## Density of states near the Fermi level, mean nearest-neighbour distance and work function across a set of films with (001) faces

For 9 films with (001) faces, the density of states near the Fermi level, mean nearest-neighbour distance and work function were calculated with WC using SIESTA 5.4.2, and the results are collected in the following table.

| crystal | crystal structure | film | DOS within 0.2 eV of the Fermi level (states/eV per atom) | mean nearest-neighbour distance (Å) | work function (eV) |
|---|---|---|---|---|---|
| Cu3AuPt(001) | – | 13 Å, Au at the surface | 0.41 | 2.56 | 4.888 |
| ZrHfAg(001) | – | 12 Å, Hf at the surface | 1.46 | 2.95 | 3.387 |
| MoO2(001) | P4_2/mnm | 5.4 Å | 0.30 | 1.90 | 4.127 |
| Zr2Ag(001) | – | 12 Å, Zr at the surface | 1.25 | 2.97 | 3.114 |
| VO2(001) | P4_2/mnm | 4.2 Å | 0.35 | 1.80 | 4.567 |
| PdSi(001) | Pnma | 9.3 Å | 0.46 | 2.43 | 4.650 |
| Cu4Pt(001) | – | 13 Å, Cu at the surface | 0.37 | 2.50 | 4.189 |
| TiAl2(001) | I4_1/amd | 18.1 Å | 0.45 | 2.72 | 4.048 |
| Mg3Cu2O5(001) | – | 10 Å, Cu at the surface | 0.49 | 2.11 | 5.529 |

The density of states near the Fermi level ranges from 0.30 states/eV per atom for MoO2(001) to 1.46 states/eV per atom for ZrHfAg(001). In these crystals, a higher density of states near the Fermi level generally goes along with a larger mean nearest-neighbour distance. Comparing Mg3Cu2O5(001) with Cu3AuPt(001) shows a departure from the tendency: Mg3Cu2O5(001) has the higher density of states near the Fermi level (0.49 states/eV per atom versus 0.41 states/eV per atom) but the smaller mean nearest-neighbour distance (2.11 Å versus 2.56 Å).